The table below lists 9 crystals of space group Fm-3m that contain niobium with their longitudinal speed of sound and lattice parameter a, all calculated with MACE-MPA-0 in MACE.

| crystal | longitudinal speed of sound (km/s) | a (Å) |
|---|---|---|
| K2NbRuO6 | 7.46 | 7.998 |
| K2TaNbO6 | 7.42 | 8.087 |
| Ba2NbAlO6 | 6.74 | 8.052 |
| Ba2NbFeO6 | 6.16 | 8.222 |
| TaNbCo6 | 6.03 | 7.305 |
| Ba2LuNbO6 | 5.99 | 8.453 |
| BaNb2PbO6 | 5.75 | 8.280 |
| Mg7Nb | 5.53 | 8.810 |
| Ta3Nb | 3.94 | 6.636 |

For the lattice parameter a, the range runs from 6.636 Å for Ta3Nb up to 8.810 Å for Mg7Nb. In this table there is no clear relation between the lattice parameter a and the longitudinal speed of sound.